# Films that contain sodium: ionisation energy, electron affinity and minimum direct gap

Listed here are 12 films that contain sodium with their ionisation energy, electron affinity and minimum direct gap, as calculated with r2SCAN in VASP 6.6.1.

```
crystal	crystal structure	film	ionisation energy (eV)	electron affinity (eV)	minimum direct gap (eV)
Na3BrCl2(110)	I4/mmm	5.7 Å	7.00	1.356	5.67
Na2PtH6(110)	Fm-3m	5.1 Å	6.41	1.791	4.70
KNa2AsO4(100)	I-42m	8.6 Å	6.56	2.689	3.87
NaHO(010)	P2_1/m	15.2 Å	4.15	1.092	3.17
Na2S(111)	antifluorite	11.3 Å	4.18	1.183	3.00
NaNO2(110)	Imm2	11.9 Å	6.02	3.229	2.84
NaLuSeS(110)	I4_1md	11.9 Å	5.14	2.617	2.53
NaBeAs(11-20)	P6_3/mmc	3.8 Å	4.33	2.248	2.18
NaSbO3(100)	Pnma	8.2 Å	6.46	4.951	1.55
Na2PdC2(11-20)	P-3m1	6.7 Å	3.97	3.272	0.70
NaCoO2(11-20)	R-3m	7.2 Å	3.65	3.263	0.45
Na3Bi(110)	Fm-3m	10.8 Å	3.32	3.104	0.22
```

Of the crystals listed, Na3BrCl2(110) has the highest ionisation energy, 7.00 eV, and Na3Bi(110) the lowest, 3.32 eV. On the whole, the ionisation energy is higher where the minimum direct gap is larger. Compare NaHO(010) and NaSbO3(100). Although the minimum direct gap of NaHO(010) (3.17 eV) is larger than that of NaSbO3(100) (1.55 eV), the ionisation energy of NaHO(010) (4.15 eV) is lower than that of NaSbO3(100) (6.46 eV).